We calculated the lattice parameter b, formation energy, lattice parameter a and density of 16 crystals of space group C222 that contain tin with PBE. The calculations were run in the unnamed plane-wave code, and the results are collected in the table below.

| crystal | b (Å) | formation energy (eV/atom) | a (Å) | density (g/cm³) |
|---|---|---|---|---|
| W2MoSn6 | 9.096 | 0.409 | 5.2497 | 10.9 |
| WMo2Sn6 | 9.097 | 0.301 | 5.2534 | 10.1 |
| AuPtSn8 | 11.760 | -0.172 | 6.6395 | 8.7 |
| CoAuSn8 | 11.541 | -0.062 | 6.5258 | 8.2 |
| Cr2MoSn6 | 9.197 | 0.329 | 5.3478 | 8.1 |
| AuPdSn8 | 11.792 | -0.152 | 6.6359 | 8.1 |
| NiAuSn8 | 11.643 | -0.088 | 6.5195 | 8.0 |
| CuAuSn8 | 11.723 | -0.026 | 6.6547 | 7.9 |
| ZnPtSn8 | 11.910 | -0.096 | 6.5469 | 7.9 |
| ZnCoSn8 | 11.617 | 0.014 | 6.4948 | 7.3 |
| ZnFeSn8 | 11.584 | 0.057 | 6.5249 | 7.3 |
| ZnNiSn8 | 11.874 | -0.011 | 6.4611 | 7.2 |
| TiSn3O8 | 10.371 | -1.914 | 5.6101 | 5.4 |
| Ti3SnO8 | 10.075 | -2.656 | 5.4268 | 4.4 |
| Sn2Te6C | 14.405 | 0.428 | 7.1814 | 4.2 |
| Sn2CO6 | 9.142 | -1.044 | 5.4651 | 3.8 |

As a rule, crystals with a larger lattice parameter a also have a larger lattice parameter b, though the tendency is not strict. Compare CoAuSn8 with ZnNiSn8: the lattice parameter a of CoAuSn8 is larger (6.5258 Å against 6.4611 Å), while its lattice parameter b is smaller (11.541 Å against 11.874 Å). This runs against the tendency.